# Memo on mean nearest-neighbour distance, surface energy, ionisation energy and band gap of films with (10-10) faces that contain sulfur

Below are the mean nearest-neighbour distance, surface energy, ionisation energy and band gap for 12 films with (10-10) faces that contain sulfur. All values come from r2SCAN calculations that I ran in VASP 6.6.1.

| crystal | crystal structure | film | mean nearest-neighbour distance (Å) | surface energy (J/m²) | ionisation energy (eV) | band gap (eV) |
|---|---|---|---|---|---|---|
| ZnS(10-10) | wurtzite | 13.1 Å | 2.2878 | 0.50 | 6.217 | 2.8 |
| BeS(10-10) | wurtzite | 11.8 Å | 2.0558 | 0.62 | 6.641 | 4.0 |
| CdS(10-10) | wurtzite | 3.6 Å | 2.4605 | 0.34 | 5.963 | 2.4 |
| MgZn3Cd2S6(10-10) | P31m | 17.6 Å | 2.3570 | 0.41 | 6.370 | 2.6 |
| HgS(10-10) | wurtzite | 14.4 Å | 2.5170 | 0.21 | 5.742 | 0.5 |
| Mg3Se2S(10-10) | P-3m1 | 6.6 Å | 2.4338 | 1.06 | 4.421 | 1.2 |
| ZnPbSeS(10-10) | P6_3mc | 10.2 Å | 2.4897 | 0.21 | 5.442 | 1.4 |
| MgPb3S4(10-10) | R-3m | 3.5 Å | 2.5602 | 0.47 | 4.486 | 0.5 |
| MgS(10-10) | P6_3mc | 10.4 Å | 2.3623 | 1.00 | 4.462 | 0.9 |
| Cd2SeS(10-10) | P6_3mc | 7.3 Å | 2.5055 | 0.42 | 5.922 | 1.5 |
| Zr2HfS6(10-10) | P-3m1 | 8.1 Å | 2.4432 | 0.12 | 6.753 | 1.6 |
| CdPbSeS(10-10) | P6_3mc | 3.6 Å | 2.6096 | 0.29 | 5.284 | 1.7 |

The data show a positive link between band gap and ionisation energy, although some crystals may not follow it. Not every crystal fits. Compared with Zr2HfS6(10-10), ZnS(10-10) has a larger band gap (2.8 eV versus 1.6 eV) but a lower ionisation energy (6.217 eV versus 6.753 eV). A further counterexample is Mg3Se2S(10-10) compared with HgS(10-10). The band gap of Mg3Se2S(10-10) is larger (1.2 eV vs. 0.5 eV), while its ionisation energy of 4.421 eV is lower than the 5.742 eV I computed for HgS(10-10).